### Results for crystals that contain oxygen: maximum zone-centre phonon frequency without LO shift, density, Young's modulus and elastic constant C11

Using UPET with PET-OMAD-S, we computed the maximum zone-centre phonon frequency without LO shift, density, Young's modulus and elastic constant C11 of 10 crystals that contain oxygen. The table gives the values.

| crystal | structure | max. phonon at Γ, no LO shift (cm⁻¹) | density (g/cm³) | Young's modulus (GPa) | C11 (GPa) |
|---|---|---|---|---|---|
| K2O | antifluorite | 196.21 | 2.464 | 32.98 | 63 |
| Cs3TaO8 | I-42m | 882.02 | 5.309 | 29.54 | 65 |
| Ag2O | CdI2 type | 304.47 | 9.381 | 88.24 | 148 |
| La2SO2 | P-3m1 | 327.67 | 5.790 | 108.92 | 162 |
| GaIn3Cd2O8 | R-3m | 598.53 | 6.854 | 107.39 | 210 |
| HfSO | P2_13 | 595.02 | 8.424 | 151.81 | 214 |
| PbTiO3 | P4mm | 647.15 | 7.966 | 108.00 | 229 |
| Ba2TiMoO6 | P4/mmm | 542.84 | 6.697 | 253.54 | 325 |
| GaBO3 | R-3c | 1222.97 | 4.956 | 266.36 | 429 |
| Al2O3 | R-3c | 725.58 | 3.950 | 377.09 | 459 |

Crystals with a higher elastic constant C11 mostly had a higher Young's modulus as well, though not in every case. Comparing Cs3TaO8 with K2O gave an exception. Cs3TaO8 had a higher elastic constant C11, 65 GPa against 63 GPa, and still a Young's modulus that was lower, 29.54 GPa against 32.98 GPa. Of the crystals in the table, Al2O3 had the highest Young's modulus (377.09 GPa) and Cs3TaO8 the lowest Young's modulus (29.54 GPa).